## Band gaps of crystals that contain tellurium

The band gaps in the following table were computed in the unnamed code with HSE06, for 12 crystals that contain tellurium. The relaxation of the structures was done separately, with PBE, before these calculations. The mean atomic mass needs no calculation of this kind, since it follows from the formula of each crystal.

| crystal | structure | mean atomic mass (u) | band gap (eV) |
|---|---|---|---|
| Hg4Te3Se | P-43m | 158.02 | 0.000 |
| Zn3Cd2Te3Se2 | R3m | 96.17 | 1.033 |
| Mg3ZnHg2Te6 | P3m1 | 108.76 | 1.217 |
| ZnCd3Hg2Te6 | P3m1 | 130.78 | 0.818 |
| Zn3Hg3TeSe3S2 | P31m | 102.21 | 0.959 |
| Sc2Ge3Te3Se3 | C2/m | 84.32 | 0.852 |
| Zn2TeSe | P-4m2 | 84.33 | 1.863 |
| WTeO6 | P4mm | 50.93 | 1.859 |
| Hg3TeS2 | P3m1 | 132.25 | 0.000 |
| Zn2Cd2Te3Se | R3m | 102.17 | 1.295 |
| CoTe | NiAs type | 93.27 | 0.000 |
| Ca2MgTeO6 | Fm-3m | 32.81 | 4.347 |

There is a general tendency for the band gap to fall as the mean atomic mass rises, though not in every case. This does not hold for Mg3ZnHg2Te6 and CoTe. Although Mg3ZnHg2Te6 has a higher mean atomic mass, 108.76 u against 93.27 u, its band gap of 1.217 eV is larger than the 0.000 eV of CoTe.